**Table of band gap and ionisation energy for films with (001) faces**

This table covers 9 films with (001) faces. The band gap and ionisation energy shown for each were calculated with rSCAN, with VASP as the code. We took structures that had already been relaxed with PBEsol.

| crystal | crystal structure | film | band gap (eV) | ionisation energy (eV) |
|---|---|---|---|---|
| SnTe(001) | rock salt | 12.5 Å | 0.50 | 4.043 |
| ThS2(001) | Pnma | 12.8 Å | 1.93 | 5.428 |
| AgCl(001) | rock salt | 10.9 Å | 1.60 | 5.692 |
| Cs2RbBr3(001) | – | 10 Å, Cs at the surface | 4.88 | 5.731 |
| RbBr(001) | – | 10 Å, Rb at the surface | 4.94 | 6.168 |
| TiO2(001) | Pnma | 13.5 Å | 3.01 | 6.977 |
| TaNO(001) | P2_1/c | 7.7 Å | 2.18 | 7.240 |
| Li2PtF6(001) | P4_2/mnm | 9.2 Å | 2.93 | 7.538 |
| LiF(001) | rock salt | 10.0 Å | 7.73 | 8.177 |

As a rule of thumb for this table, the higher the ionisation energy, the larger the band gap, although the trend is not strict. For TaNO(001) against Cs2RbBr3(001) it works the other way: the higher ionisation energy belongs to TaNO(001) (7.240 eV against 5.731 eV), but the band gap of TaNO(001) is smaller (2.18 eV against 4.88 eV). A further exception shows up for Li2PtF6(001) and RbBr(001). With 7.538 eV against 6.168 eV, Li2PtF6(001) has the higher ionisation energy of the two, while its band gap (2.93 eV) is smaller than that of RbBr(001) (4.94 eV). Of all the crystals listed, LiF(001) has the highest ionisation energy at 8.177 eV, while SnTe(001) has the lowest at 4.043 eV. AgCl(001) and Cs2RbBr3(001) have nearly the same ionisation energy (5.692 eV and 5.731 eV), but clearly different band gaps: 1.60 eV for AgCl(001) and 4.88 eV for Cs2RbBr3(001).